**Volume per atom and band gap for a set of crystals that contain phosphorus**

Below are 9 crystals that contain phosphorus with their volume per atom and band gap. The values come from r2SCAN calculations run in VASP.

| crystal | volume per atom (Å³) | band gap (eV) |
|---|---|---|
| AlIn3Sb2P2 (C2) | 28.7 | 0.4 |
| Cd3P2 (P-3m1) | 21.5 | 0.0 |
| GaInSbP (P3m1) | 27.4 | 0.0 |
| AlGa5P6 (Cm) | 20.3 | 1.8 |
| Li4MgP2 (R-3m) | 18.9 | 1.2 |
| Ga5AsP3N (R3m) | 18.9 | 0.0 |
| Ca2AuP (Cmcm) | 26.6 | 0.0 |
| Al3AsP2 (P-3m1) | 16.7 | 0.0 |
| Ga4SbP3 (Amm2) | 22.2 | 0.4 |

At one end of the volume per atom column stands AlIn3Sb2P2 with 28.7 Å³. At the other end stands Al3AsP2 with 16.7 Å³. Knowing the band gap of a crystal here says little about its volume per atom. Taken as a group, the 3 crystals that contain antimony have a mean volume per atom of 26.1 Å³. The remaining crystals have a mean of 20.5 Å³.